For 7 point defects in crystals that contain lutetium, we calculated the maximum gap near the Fermi level and maximum atomic spin moment with PBE in the unnamed code, and the results are gathered in the table below.

```
crystal,crystal structure,defect,max. gap near the Fermi level (eV),max. spin moment of an atom (μB)
La2Lu2Y2O9,P3m1,"N-doped, cell of 45 atoms",3.354,0.5
Lu2TaNbO8,P2,"N-doped, cell of 24 atoms",2.296,0.5
LuScSi2O7,C2,"F-doped, cell of 33 atoms",4.558,0.2
LuVO4,I4_1/amd,"Lu vacancy, cell of 35 atoms",2.793,0.3
LuGaIn2O6,R3,"N-doped, cell of 40 atoms",0.769,0.6
LuScAl2O6,P-3m1,"Cl-doped, cell of 30 atoms",3.571,0.2
LuAl2GaO6,R3,"Al vacancy (site 2 of 2), cell of 39 atoms",3.571,0.4
```

Crystals with a larger maximum atomic spin moment mostly have a smaller maximum gap near the Fermi level, although this is a tendency rather than a strict rule. An exception appears with N-doped La2Lu2Y2O9 and the Lu vacancy in LuVO4. The maximum gap near the Fermi level of N-doped La2Lu2Y2O9 is larger (3.354 eV, against 2.793 eV for the Lu vacancy in LuVO4), even though N-doped La2Lu2Y2O9 has the larger maximum atomic spin moment (0.5 μB, against 0.3 μB). The maximum gap near the Fermi level ranges from 0.769 eV for N-doped LuGaIn2O6 up to 4.558 eV for F-doped LuScSi2O7.